The following table gives calculated values of net spin moments per atom for 8 crystals of space group Amm2. The calculations were carried out in Quantum ESPRESSO at the LDA level. Before these calculations, the crystal structures had been relaxed with PBEsol. The mean atomic mass is included for comparison. It follows from the formula and is not an outcome of the calculations.

| crystal | mean atomic mass (u) | net moment per atom (μB) |
|---|---|---|
| TaMnH | 78.97 | 0.4 |
| Ti3Co2PdGe3 | 65.09 | 0.0 |
| Fe3Co4Ni | 57.74 | 1.7 |
| Al2Co3Cu3 | 52.68 | 0.3 |
| CoNiSi | 48.57 | 0.1 |
| Fe2Ni3IrB6 | 45.40 | 0.2 |
| Cs3V2CrF12 | 43.37 | 0.4 |
| Fe2CoNi3B6 | 34.30 | 0.1 |

No evident connection between the mean atomic mass and the net spin moment per atom can be read from the table.